## Mean nearest-neighbour distance, band gap and density of crystals that contain oxygen

This table gives calculated values of mean nearest-neighbour distance, band gap and density for 6 crystals that contain oxygen. The calculations were done with r2SCAN+rVV10 in VASP. The mean atomic mass is included for comparison. It follows from the formula rather than from the calculations.

```
crystal,mean nearest-neighbour distance (Å),band gap (eV),mean atomic mass (u),density (g/cm³)
SiGe3O8 (Cmmm),1.83,3.023,31.2,5.8
Zr4GeO10 (I4/mmm),2.17,0.497,39.8,6.2
BaLi2Ta2O7 (I4/mmm),2.04,2.676,52.1,7.3
Zr2TiPb3O9 (Cmmm),2.11,2.925,66.4,8.1
PbO (zinc blende),2.42,0.530,111.6,8.5
HfO2 (rutile),2.07,4.522,70.2,9.4
```

Broadly speaking, where the mean nearest-neighbour distance is larger, the band gap is smaller. Compared with BaLi2Ta2O7, Zr2TiPb3O9 has the larger mean nearest-neighbour distance (2.11 Å against 2.04 Å), yet its band gap of 2.925 eV is larger than the 2.676 eV of BaLi2Ta2O7. The largest band gap in this table is that of HfO2, 4.522 eV, while the smallest is that of Zr4GeO10, 0.497 eV.